Calculations with PBE in VASP supply the volume per atom and maximum atomic spin moment of the 12 crystals that contain carbon gathered in the following table. PBE usually gives volumes slightly larger than measured, and so densities slightly too low.

| crystal | volume per atom (Å³) | max. spin moment of an atom (μB) |
|---|---|---|
| VCoC2 (Pnma) | 8.1 | 0.00 |
| Fe2NiC2 (Pnnm) | 8.8 | 1.92 |
| V7Cu3B2C6 (P6/mmm) | 9.0 | 0.00 |
| Hf3Mn2AlC5 (P6_3/mmc) | 11.4 | 1.29 |
| Mn3Cd2Ni3C2 (P4mm) | 12.0 | 2.26 |
| Mn4As2C (P-62m) | 12.2 | 2.44 |
| Mn3InC (Pm-3m) | 12.3 | 2.08 |
| Mn5Rh8C4 (Amm2) | 12.3 | 3.85 |
| Nb4FeC3 (P6_3/mmc) | 12.6 | 1.97 |
| Sr2Cr5C4 (C2/m) | 12.7 | 2.31 |
| Fe2Au3C (P4_332) | 14.4 | 2.81 |
| Mg2Ti3FeC (Fd-3m) | 14.8 | 2.15 |

The volume per atom ranges from 8.1 Å³ for VCoC2 to 14.8 Å³ for Mg2Ti3FeC. Where the maximum atomic spin moment is larger, the volume per atom is usually larger too. For Mn5Rh8C4, the maximum atomic spin moment of 3.85 μB exceeds the 2.15 μB of Mg2Ti3FeC, yet its volume per atom is smaller, 12.3 Å³ against 14.8 Å³, contrary to the trend.